The table lists the density, formation energy and band gap of 12 crystals that contain sulfur, calculated with r2SCAN+rVV10 in the unnamed plane-wave code. Unlike the other columns, the mean atomic mass follows from the chemical formula rather than from calculation.

| crystal | structure | density (g/cm³) | mean atomic mass (u) | formation energy (eV/atom) | band gap (eV) |
|---|---|---|---|---|---|
| MoSeS | P3m1 | 5.9 | 69 | −0.90 | 0.2 |
| PtSn2Se3S3 | Cm | 6.1 | 85 | −0.51 | 1.2 |
| Rb4Ni3Pd3S8 | C2 | 4.4 | 61 | −0.92 | 1.1 |
| ZnPbS2 | P3m1 | 5.4 | 84 | −0.69 | 1.0 |
| InAgS2 | Pna2_1 | 4.9 | 72 | −0.61 | 0.9 |
| PtSnS4 | P2/m | 5.8 | 74 | −0.58 | 1.2 |
| SrPtS2O | Cmcm | 6.2 | 73 | −1.23 | 0.4 |
| Sn3Pb3TeSe2S3 | Cm | 6.8 | 113 | −0.54 | 0.3 |
| NbMo3S8 | Imm2 | 4.8 | 53 | −1.11 | 0.0 |
| Ta4Te5S3 | Cm | 8.2 | 121 | −0.72 | 0.0 |
| LiInS2 | I-42d | 3.4 | 46 | −1.18 | 2.7 |
| ZrTiS4 | P2_12_12 | 3.6 | 45 | −1.62 | 0.7 |

In most cases the formation energy is higher where the mean atomic mass is higher. For SrPtS2O and Rb4Ni3Pd3S8 the trend does not hold: SrPtS2O has the higher mean atomic mass (73 u, 61 u for Rb4Ni3Pd3S8), and its formation energy of −1.23 eV/atom is lower than the −0.92 eV/atom of Rb4Ni3Pd3S8. Mean formation energy: −0.54 eV/atom for the 3 crystals that contain tin, −1.00 eV/atom for the rest.